# The density of states near the Fermi level and lattice parameter a of crystals of space group R-3m that contain carbon from calculation

Here we turn to 10 crystals of space group R-3m that contain carbon. Their density of states near the Fermi level and lattice parameter a, as listed in the table, come from calculations with PBEsol performed in the unnamed code.

```
crystal	DOS within 0.2 eV of the Fermi level (states/eV per atom)	a (Å)
V2AlC	0.81	2.89
Hf5C2N3	0.22	3.22
TiVC2	0.40	2.97
Zr2CN	0.25	3.26
VMoC2	0.56	2.99
Ti4VC5	0.25	3.01
TiNbC2	0.31	3.10
Hf3Nb2CN4	0.34	3.16
TiTaC2	0.29	3.09
Nb5Al2C3	0.30	3.09
```

A larger lattice parameter a generally goes along with a lower density of states near the Fermi level in this table. The tendency is not without exceptions. Thus Hf3Nb2CN4 has a larger lattice parameter a than Ti4VC5 (3.16 Å against 3.01 Å), yet its density of states near the Fermi level is higher: 0.34 states/eV per atom compared with 0.25 states/eV per atom. At the upper end of the density of states near the Fermi level values stands V2AlC with 0.81 states/eV per atom. The lower end is held by Hf5C2N3, with 0.22 states/eV per atom. In the series TiVC2 0.40 states/eV per atom, TiNbC2 0.31 states/eV per atom, TiTaC2 0.29 states/eV per atom, one element is replaced at each step by the next member down its group, and the density of states near the Fermi level falls each time. Averaged over the 4 crystals that contain vanadium, the density of states near the Fermi level is 0.51 states/eV per atom, whereas the others average 0.28 states/eV per atom.